Crystals of three elements: calculated volume per atom and minimum direct gap

Calculated values of volume per atom and minimum direct gap are reported here for 17 crystals of three elements. They were obtained with SIESTA 5.4.2 at the LDA level.

```
crystal,structure,volume per atom (Å³),minimum direct gap (eV)
GeSb2Te4,R3m,30.051,0.2
Pb2Bi2Se5,P-3m1,27.703,0.2
In5AsP4,R3m,25.547,0.4
Pb2TeS,Pm,29.893,0.5
SnPbP2,P3m1,29.500,0.7
Ga2AsP,P3m1,21.060,0.8
Al2BAs3,Imm2,19.291,1.0
WMoSe4,P-3m1,19.818,1.4
SnPbO2,P4mm,17.901,1.6
Al5As3P2,Cm,21.559,1.7
Li8PtO6,R-3,8.143,2.2
MgZn2S3,P3m1,20.114,2.4
RbLiO,P6_3/mmc,14.465,2.5
LiHO,P4/nmm,7.950,4.2
Sc3GaO6,R3,10.814,4.4
HfSiO4,P321,19.657,4.9
Ca3P2O8,R-3m,10.798,5.6
```

The values of volume per atom span the interval between 7.950 Å³, for LiHO, and 30.051 Å³, for GeSb2Te4. Crystals with a larger minimum direct gap generally have a smaller volume per atom, although the trend is not without exceptions. HfSiO4 and Li8PtO6 provide a counterexample. The minimum direct gap of HfSiO4 is larger (4.9 eV against 2.2 eV), but the volume per atom of HfSiO4 is larger (19.657 Å³ against 8.143 Å³). Of the crystals listed, 7 contain oxygen. Their volume per atom averages 12.818 Å³, whereas the remaining crystals average 24.454 Å³.